**Table of maximum zone-centre phonon frequency without LO shift, formation energy and minimum optical phonon frequency for crystals that contain nickel**

The table lists the maximum zone-centre phonon frequency without LO shift, formation energy and minimum optical phonon frequency of 9 crystals that contain nickel, calculated with r2SCAN in the unnamed code. The column for mean atomic mass is derived from the formula alone.

```
crystal      structure  mean atomic mass (u)  max. phonon at Γ, no LO shift (cm⁻¹)  formation energy (eV/atom)  min. optical phonon at Γ (cm⁻¹)
TaNiSi    half-Heusler                  89.2                                306.26                     −0.3610                            237.5
TaAlNiCu          P4mm                  82.5                                312.54                     −0.2739                            137.9
NiPd3Si8         Pm-3m                  50.2                                375.47                     −0.1885                             75.0
Ni2AsBr          P-4m2                  68.1                                327.88                     −0.0539                            100.1
NiBi         NiAs type                 133.8                                208.95                      0.0263                             93.3
NiCu            P4/mmm                  61.1                                287.68                      0.0833                            196.7
CrNi4             I4/m                  57.4                                290.13                      0.0947                            209.8
NbNiWMo          F-43m                 107.8                                233.06                      0.1329                            129.7
NbNiMo2        Heusler                  85.9                                232.17                      0.2595                            103.4
```

Where the maximum zone-centre phonon frequency without LO shift is higher, the formation energy is mostly lower. Compare NiPd3Si8 and TaNiSi: the maximum zone-centre phonon frequency without LO shift is 375.47 cm⁻¹ against 306.26 cm⁻¹, the formation energy −0.1885 eV/atom against −0.3610 eV/atom, so NiPd3Si8 combines a higher maximum zone-centre phonon frequency without LO shift with a formation energy that is higher. Another pair runs against the tendency: CrNi4 has the higher maximum zone-centre phonon frequency without LO shift (290.13 cm⁻¹, against 208.95 cm⁻¹ for NiBi) but the higher formation energy (0.0947 eV/atom, against 0.0263 eV/atom).